The following entries cover 16 films with (110) faces. Their electron affinity, ionisation energy, band gap and surface energy are calculated values, obtained with PBE in SIESTA.

```
crystal         crystal structure    film  electron affinity (eV)  ionisation energy (eV)  band gap (eV)  surface energy (J/m²)
Si2C(110)                    Imma   6.4 Å                     4.7                   4.921            0.2                   1.23
TiSnS4(110)                  Imma   5.1 Å                     5.4                   5.984            0.6                   0.28
AlN(110)                rock salt   5.7 Å                     3.8                   4.518            0.7                   3.17
Pb2TeS(110)                P4/mmm  12.6 Å                     3.8                   4.557            0.7                   0.10
SnPb2S3(110)               I4/mmm   8.9 Å                     3.5                   4.229            0.8                   0.28
ZnSe2(110)                   Pa-3   4.5 Å                     4.2                   5.307            1.1                   0.29
PbTe(110)               rock salt   4.6 Å                     3.5                   4.737            1.2                   0.20
CdS(110)              zinc blende  18.8 Å                     4.4                   5.902            1.5                   0.42
Cs2TlFeF6(110)              Fm-3m   6.6 Å                     3.6                   5.258            1.7                   0.23
Nb2O5(110)                   C2/m   3.7 Å                     4.1                   6.508            2.4                   0.57
GaCuS2(110)                 I-42d   3.8 Å                     3.4                   5.819            2.4                   0.39
ZnS(110)              zinc blende  15.4 Å                     3.8                   6.191            2.4                   0.49
BN(110)               zinc blende  16.6 Å                     4.2                   6.727            2.5                   3.07
NaBr(110)               rock salt  10.6 Å                     1.9                   5.589            3.7                   0.32
HfSiO4(110)              I4_1/amd   4.7 Å                     3.8                   7.767            3.9                   1.31
Cs2SiF6(110)                Fm-3m   6.3 Å                     0.5                   7.492            7.0                   0.18
```

On the whole, the ionisation energy is higher where the band gap is larger. One exception is PbTe(110): its band gap of 1.2 eV is larger than the 0.6 eV of TiSnS4(110), but its ionisation energy, 4.737 eV, is lower than that of TiSnS4(110), 5.984 eV. At one end of the range stands HfSiO4(110), with an ionisation energy of 7.767 eV. At the other stands SnPb2S3(110), with 4.229 eV. The 3 crystals that contain lead have a mean ionisation energy of 4.508 eV, against 5.999 eV for the others.